Crystals of space group R-3m: band gap and mean nearest-neighbour distance

Calculations with LDA in ABINIT give the band gap and mean nearest-neighbour distance of the 13 crystals of space group R-3m shown in the table. The mean atomic mass is not a calculated result but follows from the chemical formula.

```
crystal    band gap (eV)  mean atomic mass (u)  mean nearest-neighbour distance (Å)
ZrTaC2               0.0                 74.05                                 2.24
Zr2AlB6              0.0                 30.48                                 1.99
TiTaC2               0.0                 63.21                                 2.16
ScAlN2               0.6                 24.99                                 2.09
SrCaTe2              1.3                 95.72                                 3.16
HgPbO2               0.9                109.95                                 2.08
CaGa2                0.0                 59.84                                 2.74
TaNbC2               0.0                 74.47                                 2.20
C                    0.0                 12.01                                 1.41
Bi                   0.0                208.98                                 3.06
ScAlIn2N4            1.7                 44.70                                 2.18
GaAlN2               2.4                 31.18                                 2.03
Nb2VB6               0.0                 33.51                                 1.94
```

- Crystals with a higher mean atomic mass generally have a larger mean nearest-neighbour distance.
- HgPbO2 departs from this: its mean atomic mass is higher than that of CaGa2 (109.95 u against 59.84 u), yet its mean nearest-neighbour distance is smaller (2.08 Å against 2.74 Å).
- The tendency likewise fails for Nb2VB6 and ScAlN2, since Nb2VB6 combines the higher mean atomic mass, 33.51 u against 24.99 u, with a smaller mean nearest-neighbour distance, 1.94 Å against 2.09 Å.
- The largest mean nearest-neighbour distance, 3.16 Å, belongs to SrCaTe2, the smallest, 1.41 Å, to C.

Measured band gaps are usually larger than those obtained with LDA.